The bulk modulus, density and volume per atom of 11 crystals that contain tungsten appear in the table that follows. They come from calculations with PBEsol, carried out in VASP. The mean atomic mass is simply worked out from the formula, and so stands apart from the calculated values.

| crystal | bulk modulus (GPa) | density (g/cm³) | volume per atom (Å³) | mean atomic mass (u) |
|---|---|---|---|---|
| SrWS4 (I4_1/a) | 37.9 | 4.4 | 25.356 | 67 |
| ZrAl6W (P4/mmm) | 128.4 | 5.7 | 15.917 | 55 |
| CaWO4 (I4_1/a) | 81.5 | 6.2 | 12.845 | 48 |
| Ba2CdWO6 (Fm-3m) | 134.1 | 7.7 | 14.472 | 67 |
| Ba2CoWO6 (Fm-3m) | 149.1 | 7.9 | 12.902 | 61 |
| W2MoSi6 (I4/mmm) | 228.5 | 8.7 | 13.352 | 70 |
| WB4 (Immm) | 302.4 | 8.9 | 8.470 | 45 |
| ZnWPb2O6 (Fm-3m) | 155.9 | 9.9 | 12.699 | 76 |
| WO2 (Pa-3) | 313.4 | 11.7 | 10.191 | 72 |
| Ta2WN3 (P-6) | 335.8 | 14.7 | 11.072 | 98 |
| WN (WC type) | 406.5 | 16.3 | 10.102 | 99 |

- At one end of the range of volumes per atom stands SrWS4, with 25.356 Å³. At the other end is WB4, with 8.470 Å³.
- As a general tendency, where the density is higher, the volume per atom is smaller.
- This does not hold for every pair. Although the density of Ta2WN3 (14.7 g/cm³) is higher than that of WB4 (8.9 g/cm³), the volume per atom of Ta2WN3 is larger: 11.072 Å³ against 8.470 Å³.
- Why should Ta2WN3 be denser than WB4 when its atoms occupy more room? The answer lies wholly in the masses: its atoms average 98 u, those of WB4 only 45 u. As density is mean atomic mass over volume per atom, the heavier atoms win.